# Elastic constant C33, volume per atom and shear modulus of crystals that contain zinc

The elastic constant C33, volume per atom and shear modulus shown here for 11 crystals that contain zinc were not measured but calculated, with PET-OMAD-S+D3(BJ) as implemented in UPET 0.3.1.

<table>
<tr><th>crystal</th><th>C33 (GPa)</th><th>volume per atom (Å³)</th><th>shear modulus (GPa)</th></tr>
<tr><td>Mg2ZnCdS4 (P3m1)</td><td>105.9</td><td>21.57</td><td>18</td></tr>
<tr><td>ZnGeSb2 (I-42d)</td><td>76.0</td><td>27.06</td><td>25</td></tr>
<tr><td>Mg2ZnCdSe4 (P3m1)</td><td>91.1</td><td>24.83</td><td>14</td></tr>
<tr><td>ZnCd2HgS4 (P3m1)</td><td>112.8</td><td>22.75</td><td>17</td></tr>
<tr><td>Mg2ZnCdTe4 (P3m1)</td><td>73.6</td><td>30.95</td><td>13</td></tr>
<tr><td>Zn2NCl (P3m1)</td><td>68.3</td><td>15.70</td><td>15</td></tr>
<tr><td>Zn2BrN (P3m1)</td><td>75.8</td><td>16.78</td><td>14</td></tr>
<tr><td>Zn5TeS4 (R3m)</td><td>133.8</td><td>20.20</td><td>30</td></tr>
<tr><td>ZnGeN2 (R3m)</td><td>322.7</td><td>11.27</td><td>78</td></tr>
<tr><td>Zn4CdS5 (R3m)</td><td>144.4</td><td>19.67</td><td>29</td></tr>
<tr><td>ZnCdTe2 (P3m1)</td><td>94.9</td><td>29.89</td><td>18</td></tr>
</table>

On the whole, the shear modulus increased with the elastic constant C33, so that crystals with a higher elastic constant C33 mostly had a higher shear modulus. An exception to this tendency was ZnCd2HgS4: its elastic constant C33 was higher than that of ZnGeSb2 (112.8 GPa against 76.0 GPa), yet its shear modulus was lower (17 GPa against 25 GPa). The elastic constant C33 decreased steadily down the group in the series Mg2ZnCdS4 105.9 GPa, Mg2ZnCdSe4 91.1 GPa, Mg2ZnCdTe4 73.6 GPa.